# Results for crystals that contain gallium: minimum optical phonon frequency, minimum direct gap and mean nearest-neighbour distance

This table holds the calculated minimum optical phonon frequency, minimum direct gap and mean nearest-neighbour distance of 6 crystals that contain gallium. The calculations were done in the unnamed plane-wave code at the PBEsol level.

| crystal | structure | min. optical phonon at Γ (cm⁻¹) | minimum direct gap (eV) | mean nearest-neighbour distance (Å) |
|---|---|---|---|---|
| Y2Al5GaN8 | P4/mmm | -225.0 | 1.8 | 2.03 |
| GaP | R-3m | 69.2 | 1.1 | 2.29 |
| Sc3GaInN5 | R3m | 85.8 | 1.7 | 2.21 |
| Ga3Fe | P4_2/mnm | 67.0 | 0.6 | 2.35 |
| AlGaCu2Se4 | I-4 | 62.4 | 0.5 | 2.39 |
| Ga2InP3 | C222 | 72.5 | 1.1 | 2.39 |

The minimum direct gap and the mean nearest-neighbour distance tend to move in opposite directions: where the minimum direct gap is larger, the mean nearest-neighbour distance is usually smaller. This does not hold for Ga2InP3 and Ga3Fe. The minimum direct gap of Ga2InP3 is larger (1.1 eV against 0.6 eV), but its mean nearest-neighbour distance of 2.39 Å is larger than the 2.35 Å of Ga3Fe. Some of the phonon frequencies in the table may be negative. These are imaginary frequencies written with a minus sign, and they show that the structure is not stable as given.